Calculated Poisson's ratio and density of crystals of space group Im-3m

For 7 crystals of space group Im-3m we collect here the Poisson's ratio and density, obtained from calculations with PBE in VASP. The mean atomic mass is included for reference. It comes from the formula, not from the calculations.

| crystal | Poisson's ratio | mean atomic mass (u) | density (g/cm³) |
|---|---|---|---|
| Ta7Nb | 0.361 | 170 | 15.4 |
| Ba4TiSn3O12 | 0.232 | 57 | 6.7 |
| Al4Co3Rh | 0.255 | 48 | 6.6 |
| AgSe3 | 0.316 | 86 | 6.6 |
| Sc4AlRu3 | 0.305 | 64 | 6.2 |
| Cs3KBr4 | 0.276 | 95 | 3.9 |
| CsK3Br4 | 0.289 | 71 | 3.3 |

In this set, no crystal exceeds Ta7Nb in Poisson's ratio (0.361), and none falls below Ba4TiSn3O12 (0.232). The Poisson's ratio and the mean atomic mass broadly go together: where the Poisson's ratio is higher, the mean atomic mass is usually higher as well. A counterexample is provided by Sc4AlRu3 and Cs3KBr4. With a Poisson's ratio of 0.305, Sc4AlRu3 lies above Cs3KBr4 at 0.276, but its mean atomic mass, at 64 u, is lower than the 95 u found for Cs3KBr4.